With PBEsol in GPAW 26.7.0, the maximum atomic spin moment, density of states near the Fermi level and degree of spin polarisation near the Fermi level were calculated for 10 crystals that contain oxygen. The table collects the results.

| crystal | structure | max. spin moment of an atom (μB) | DOS within 0.2 eV of the Fermi level (states/eV per atom) | degree of spin polarisation (%) |
|---|---|---|---|---|
| FeCO3 | R-3c | 3.5 | 0.890 | 100 |
| GaFe2BiO6 | R3 | 3.6 | 0.497 | 99 |
| Ce2AsO2 | I4/mmm | 0.5 | 1.813 | 94 |
| Mg2ZnCoO4 | P4mm | 2.5 | 0.494 | 88 |
| RuGePb2O6 | I4/m | 1.3 | 0.460 | 80 |
| MgCo3O4 | P3m1 | 2.4 | 0.918 | 74 |
| VRuO3 | R32 | 0.9 | 0.545 | 63 |
| TiFe2BiO6 | C2/m | 1.7 | 0.495 | 33 |
| SrTiRu2O6 | P4/mmm | 0.8 | 0.808 | 17 |
| TiRuBi2O6 | P4/mmm | 0.4 | 0.465 | 14 |

The largest maximum atomic spin moment in the table belongs to GaFe2BiO6, at 3.6 μB, and the smallest to TiRuBi2O6, at 0.4 μB. On the whole, maximum atomic spin moment follows degree of spin polarisation near the Fermi level: where the degree of spin polarisation near the Fermi level is higher, the maximum atomic spin moment tends to be larger. One exception is Ce2AsO2: its degree of spin polarisation near the Fermi level is higher than that of TiFe2BiO6 (94 % against 33 %), yet its maximum atomic spin moment is smaller, at 0.5 μB against 1.7 μB.